Listed here are 7 crystals that contain cobalt together with their density of states near the Fermi level and net spin moment per atom, each value having been calculated at the PBE level in CP2K 2026.2.

```
crystal              DOS within 0.2 eV of the Fermi level (states/eV per atom)  net moment per atom (μB)
AlCoAg (P3m1)                                                             0.66                     0.422
FeCo (R-3m)                                                               0.95                     2.130
Co5Ru (P2/m)                                                              1.28                     1.469
TaCo2 (cubic Laves)                                                       1.62                     0.000
CoH (rock salt)                                                           0.60                     0.630
Co3Ag (Cu3Au type)                                                        1.08                     1.355
In2CoSn (P3m1)                                                            0.72                     0.241
```

Of all the entries, TaCo2 shows the highest density of states near the Fermi level (1.62 states/eV per atom) and CoH the lowest (0.60 states/eV per atom). In these data the net spin moment per atom shows no consistent dependence on the density of states near the Fermi level.